Crystals that contain oxygen: band gaps

For 10 crystals that contain oxygen we compute the band gaps with WC, using SIESTA, and collect the results in the table below. All structures enter these calculations after a prior relaxation with PBEsol. We derive the mean atomic mass from the formula alone, not from the calculations.

| crystal | band gap (eV) | mean atomic mass (u) |
|---|---|---|
| SiO2 (P3_221) | 5.765 | 20.0 |
| K2Hf2O5 (Pnna) | 4.412 | 57.2 |
| Li2TaNbO6 (R3) | 3.402 | 38.4 |
| TiSnPb2O6 (P4/mmm) | 1.805 | 67.7 |
| Ca4As2O (I4/mmm) | 1.214 | 46.6 |
| Ba2CuWO6 (Fm-3m) | 0.000 | 61.8 |
| Mg2TiMnO6 (P4/mmm) | 0.000 | 24.7 |
| Ba2CaOsO6 (Fm-3m) | 0.000 | 60.1 |
| BaCaNb2O6 (P4/mmm) | 0.000 | 45.9 |
| SrCaRu2O6 (Imm2) | 0.000 | 42.6 |

We find no clear connection between the band gap and the mean atomic mass of these crystals.

Calculations of this kind do not show whether all of these crystals can be made. Some of them exist only on paper.